Calculations with PBEsol, performed in the unnamed plane-wave code, provide the lattice parameter c, electron–phonon coupling constant and c-axis phonon-limited resistivity at 300 K of the 7 crystals of space group P-62m that contain nickel gathered in the following table.

```
crystal      c (Å)  electron–phonon coupling λ  c-axis phonon-limited resistivity at 300 K (μΩ cm)
Zr3Al3NiCu2   3.93                         0.4                                                38.0
Sc3Al3Ga2Ni   4.00                         0.2                                                28.9
Al2Ni         2.90                         0.4                                                20.5
NiRu2         4.14                         0.5                                                19.4
ScNiGe        3.91                         0.3                                                18.1
Ni2Ge         2.83                         0.2                                                11.1
Ni2Si         2.74                         0.2                                                10.0
```

At one end of the range stands NiRu2, with a lattice parameter c of 4.14 Å, and at the other Ni2Si, with 2.74 Å. On the whole, the lattice parameter c is larger where the c-axis phonon-limited resistivity at 300 K is higher, although the trend is not strict. An example of an exception is provided by Zr3Al3NiCu2 and NiRu2. The c-axis phonon-limited resistivity at 300 K is higher for Zr3Al3NiCu2 (38.0 μΩ cm) than for NiRu2 (19.4 μΩ cm), but the lattice parameter c is smaller for Zr3Al3NiCu2, at 3.93 Å against 4.14 Å.